For 12 crystals that contain niobium, the density and mean nearest-neighbour distance were calculated with MACE-MPA-0 using MACE. The results are given in the table below. The values of mean atomic mass were taken from the formulas and were not part of the computed results. Whether all of these crystals can actually be made was not addressed by the calculations, and some of them exist only on paper.

| crystal | structure | mean atomic mass (u) | density (g/cm³) | mean nearest-neighbour distance (Å) |
|---|---|---|---|---|
| HfTaNbN3 | Cm | 82 | 12.4 | 2.208 |
| HfNb2N3 | P-3m1 | 68 | 10.0 | 2.215 |
| TaNb2P3 | Immm | 77 | 8.4 | 2.463 |
| Nb4CN3 | P-3m1 | 53 | 8.0 | 2.201 |
| Nb4CN3 | P-6m2 | 53 | 8.0 | 2.239 |
| Hf2NbVO8 | I-4 | 52 | 7.9 | 1.993 |
| Zr2Nb2MoC5 | R-3m | 52 | 7.3 | 2.272 |
| LuYNb2O8 | P1 | 48 | 6.5 | 2.041 |
| TaNbAl2O8 | Cmmm | 38 | 5.9 | 1.958 |
| Ba2ScNbSe6 | Fm-3m | 89 | 5.2 | 2.801 |
| NbGaO4 | C2/m | 38 | 4.8 | 1.911 |
| NbSi6C7 | R3m | 25 | 3.7 | 1.916 |

With 12.4 g/cm³, HfTaNbN3 showed the highest density of all entries. At the other end, the density of NbSi6C7 was 3.7 g/cm³. A tendency was seen for the mean atomic mass to be higher in crystals with a higher density. An exception was Nb4CN3 (P-3m1), whose density of 8.0 g/cm³ exceeded the 5.2 g/cm³ of Ba2ScNbSe6, while its mean atomic mass of 53 u was lower than the 89 u of Ba2ScNbSe6. Because density is mean atomic mass over volume per atom, the larger volume per atom of Ba2ScNbSe6 (28.1 Å³, against 11.0 Å³ for Nb4CN3 (P-3m1)) makes it less dense than Nb4CN3 (P-3m1) despite its heavier atoms. Averaged over the 3 crystals that contain hafnium, the density was 10.1 g/cm³, whereas the average over the rest was 6.4 g/cm³.